Table of defect formation energy and maximum shift of a host atom for point defects in crystals that contain tantalum

The table lists defect formation energy and maximum shift of a host atom for 17 point defects in crystals that contain tantalum, calculated with MACE-MPA-0 in MACE.

\begin{tabular}{lrrrr}
\hline
crystal & crystal structure & defect & defect formation energy (eV) & max. shift of a host atom (Å) \\
\hline
Ta2Nb2C3 & R3m & Ta interstitial, cell of 29 atoms & 8.00 & 2.20 \\
TaCuO3 & Cmcm & O vacancy (3-fold site), cell of 29 atoms & 4.21 & 1.43 \\
Sr2TaGaO6 & I4/m & O vacancy (4-fold site), cell of 29 atoms & 5.62 & 0.56 \\
YTaO4 & P2/c & Y-on-Ta antisite, cell of 24 atoms & 3.81 & 0.35 \\
TaNbAl2O8 & Pnc2 & Al vacancy (site 2 of 2), cell of 47 atoms & 11.41 & 0.31 \\
TaNb3P4 & Cm & P interstitial, cell of 25 atoms & 2.32 & 0.29 \\
ScTaSi2O8 & I-4m2 & O vacancy (site 2 of 2), cell of 35 atoms & 5.15 & 0.27 \\
Ta3NbN4O4 & Cm & O vacancy (site 4 of 4), cell of 35 atoms & 5.13 & 0.23 \\
Ta2Cd2O7 & Fd-3m & O vacancy (4-fold site), cell of 43 atoms & 4.15 & 0.20 \\
Ta10Si3Ge3 & Fmm2 & Ge vacancy (next to 1 Si and 8 Ta), cell of 31 atoms & 2.20 & 0.15 \\
Ta5Si3 & P6\_3/mcm & Ta vacancy (8-fold site), cell of 31 atoms & 1.55 & 0.14 \\
LiTaGeO5 & C2/c & Ta-on-Ge antisite, cell of 32 atoms & -3.14 & 0.14 \\
NaLiTa2O6 & R3 & Li-on-Na antisite, cell of 40 atoms & -0.25 & 0.13 \\
TaNbAs2 & Imm2 & Nb vacancy, −2.4\% biaxial strain in the (001) plane, cell of 35 atoms & 1.55 & 0.11 \\
Ta7Nb9 & Pm-3m & Ta vacancy (site 2 of 3), cell of 31 atoms & 2.58 & 0.08 \\
TaNbN2 & Pmm2 & N vacancy (next to 2 Nb and 4 Ta), cell of 31 atoms & 3.48 & 0.01 \\
TiTaAl4 & Imma & Ti-on-Ta antisite, cell of 24 atoms & -0.62 & 0.01 \\
\hline
\end{tabular}

Crystals with a higher defect formation energy mostly have a larger maximum shift of a host atom as well. The trend breaks for the N vacancy in TaNbN2 and the Ta-on-Ge antisite in LiTaGeO5. Although the defect formation energy of the N vacancy in TaNbN2 is higher, at 3.48 eV against -3.14 eV, its maximum shift of a host atom of 0.01 Å is smaller than the 0.14 Å of the Ta-on-Ge antisite in LiTaGeO5. A pair close in defect formation energy is the O vacancy in TaCuO3 and the O vacancy in Ta2Cd2O7 (4.21 eV, 4.15 eV). Their maximum shifts of a host atom are 1.43 Å and 0.20 Å. The defects are neutral. Their energies are for atoms exchanged with the pure elements.